Calculated transverse speed of sound and lattice parameter c for crystals of space group P-42m

We calculate the transverse speed of sound and lattice parameter c of 6 crystals of space group P-42m with MACE-MPA-0+D3(BJ), using MACE 0.3.16, and collect the results below.

```
crystal    transverse speed of sound (km/s)  c (Å)
Al4SbAsP2                              3.33  5.673
In4SbAsP2                              2.04  6.113
ScAlGa2N4                              4.07  4.480
Ga4SbAsP2                              2.80  5.718
ScAlIn2N4                              3.04  4.791
ScAlB2N4                               4.95  4.289
```

ScAlB2N4 has the highest transverse speed of sound in the table, at 4.95 km/s, and In4SbAsP2 the lowest, at 2.04 km/s. The lattice parameter c and the transverse speed of sound mostly move in opposite directions across the table.

Compare Al4SbAsP2 and ScAlIn2N4. The lattice parameter c of Al4SbAsP2 is larger, 5.673 Å against 4.791 Å, yet its transverse speed of sound of 3.33 km/s is higher than the 3.04 km/s of ScAlIn2N4. The transverse speed of sound decreases step by step along Al4SbAsP2 3.33 km/s, Ga4SbAsP2 2.80 km/s, In4SbAsP2 2.04 km/s, where only one element moves down its group.

The calculations say nothing about whether each of these crystals can be made. Some of them exist only on paper.